Crystals that contain barium: density of states near the Fermi level, degree of spin polarisation near the Fermi level and net spin moment per atom

For each of 7 crystals that contain barium, the table gives density of states near the Fermi level, degree of spin polarisation near the Fermi level and net spin moment per atom. These are PBE results obtained with GPAW.

| crystal | DOS within 0.2 eV of the Fermi level (states/eV per atom) | degree of spin polarisation (%) | net moment per atom (μB) |
|---|---|---|---|
| Ba2ZrRuO6 (Fm-3m) | 0.3 | 98 | 0.200 |
| Ba2ZnOsO6 (Fm-3m) | 0.5 | 94 | 0.200 |
| BaSrCoNiO5 (Pmmm) | 0.8 | 88 | 0.477 |
| Ba2FeNiO6 (P4/mmm) | 0.7 | 65 | 0.515 |
| BaCo2Bi2O (P4/mmm) | 1.1 | 28 | 0.561 |
| BaTiO2 (R3m) | 0.7 | 19 | 0.267 |
| BaRu2PbO6 (P4/mmm) | 0.6 | 0 | 0.308 |

As a tendency, density of states near the Fermi level is higher in crystals whose net spin moment per atom is larger. Against the tendency: net spin moment per atom 0.515 μB for Ba2FeNiO6 and 0.477 μB for BaSrCoNiO5, density of states near the Fermi level 0.7 states/eV per atom and 0.8 states/eV per atom. The density of states near the Fermi level of Ba2FeNiO6 is thus lower despite its larger net spin moment per atom.

Whether each crystal can be synthesized is not established by these calculations, and some are known only on paper.